The table below lists the density, elastic constant C44 and elastic constant C12 of 10 crystals that contain chlorine, as calculated with AM05 in SIESTA.

```
crystal     structure  density (g/cm³)  C44 (GPa)  C12 (GPa)
KCl         rock salt             1.92       6.61        5.9
CsCl        CsCl type             3.97       7.00        7.2
LiBiCl6           R-3             3.63       8.02        9.9
NaCaLaCl6        P312             2.71      16.27       23.5
BaClF          P4/nmm             4.53      18.93       26.7
CaClF          P4/nmm             3.06      32.35       30.1
PbClF          P4/nmm             7.11      19.37       45.4
SnClF          P4/nmm             4.92      17.98       48.2
MgZr2N3Cl      P4/mmm             4.96      24.78       84.9
MgZr2As3Cl     P4/mmm             5.11      26.62       89.8
```

At the upper end of the range, PbClF reaches a density of 7.11 g/cm³. At the lower end stands KCl, with 1.92 g/cm³. Where the elastic constant C12 is higher, the density is usually higher too. NaCaLaCl6 and CsCl form an exception: the higher elastic constant C12 belongs to NaCaLaCl6 (23.5 GPa, compared with 7.2 GPa), whereas its density (2.71 g/cm³) is lower than that of CsCl (3.97 g/cm³). Likewise, MgZr2N3Cl has a higher elastic constant C12 than PbClF (84.9 GPa and 45.4 GPa, respectively), while the density of MgZr2N3Cl, 4.96 g/cm³, is lower than the value of 7.11 g/cm³ found for PbClF.

The present calculations do not address whether all of these crystals can be made. Certain of them exist only on paper.